Each of the 15 crystals of space group Pm in the table has its volume per atom and bulk modulus listed, as calculated with PET-OMat-S in UPET 0.3.1. Calculations of this kind do not show whether all of these crystals can be made, and some of them exist only on paper.

| crystal | volume per atom (Å³) | bulk modulus (GPa) |
|---|---|---|
| Ta5Nb3C2N2 | 13.881 | 232.8 |
| ZrHf2BCN | 12.868 | 205.7 |
| Ti3WSi4 | 14.633 | 163.6 |
| Ni3MoSi2Ge2 | 13.762 | 153.3 |
| Mn4RhIr3Si4 | 13.957 | 152.4 |
| VPtSiGe | 15.332 | 146.0 |
| Pd3PtSi3Ge | 15.556 | 142.6 |
| Ni3PtSiGe3 | 14.147 | 138.9 |
| Co2NiPdGe4 | 14.181 | 138.7 |
| Zr2Ti2Si3Ge | 16.759 | 135.5 |
| In2Ni4CuAg | 14.109 | 131.1 |
| CoCuAg4Sn2 | 17.614 | 81.8 |
| Al4AsP3 | 21.500 | 78.8 |
| Al5GaSb4AsP | 27.259 | 54.9 |
| Ca3Ag2AuSb2P | 23.427 | 54.8 |

No crystal here exceeds the volume per atom of Al5GaSb4AsP, which is 27.259 Å³, and none falls below that of ZrHf2BCN, which is 12.868 Å³. The bulk modulus and the volume per atom tend to move in opposite directions: a higher bulk modulus usually comes with a smaller volume per atom.

Compare VPtSiGe with In2Ni4CuAg. With 146.0 GPa, VPtSiGe has a higher bulk modulus than In2Ni4CuAg (131.1 GPa), and still its volume per atom of 15.332 Å³ is larger than that of In2Ni4CuAg, which is 14.109 Å³. Of the crystals in the table, 3 contain phosphorus. Their mean volume per atom is 24.062 Å³, and that of the others is 14.733 Å³.